Worked example: mean nearest-neighbour distance, band gap and formation energy of crystals of space group P2/c

Consider the following 10 crystals of space group P2/c. Their mean nearest-neighbour distance, band gap and formation energy were calculated using VASP 6.6.1 at the r2SCAN level, and the results are given in the table.

| crystal | mean nearest-neighbour distance (Å) | band gap (eV) | formation energy (eV/atom) |
|---|---|---|---|
| AuPdSn8 | 2.83 | 0.0 | -0.06 |
| NbInO4 | 1.96 | 3.7 | -2.56 |
| TaFeO4 | 1.94 | 1.4 | -2.52 |
| TaInO4 | 1.97 | 4.2 | -2.66 |
| ZrTiSi4 | 2.57 | 0.0 | -0.49 |
| VInO4 | 1.84 | 2.0 | -2.26 |
| NaAuTe4 | 2.76 | 0.6 | -0.33 |
| Co2CuPtO4 | 1.91 | 0.0 | -1.08 |
| CsKPtC2 | 2.15 | 1.2 | -0.21 |
| TiMoGe4 | 2.59 | 0.0 | -0.20 |

As a general tendency, where the band gap is larger, the formation energy is lower. Compare CsKPtC2 with Co2CuPtO4: CsKPtC2 has the larger band gap, 1.2 eV as against 0.0 eV, and yet its formation energy (-0.21 eV/atom) is higher than that of Co2CuPtO4 (-1.08 eV/atom). Of the crystals listed, 3 contain indium. Their mean band gap is 3.3 eV, against 0.5 eV for the others. The series VInO4 2.0 eV, NbInO4 3.7 eV, TaInO4 4.2 eV shows the band gap growing steadily as one element is replaced by the next one down its group.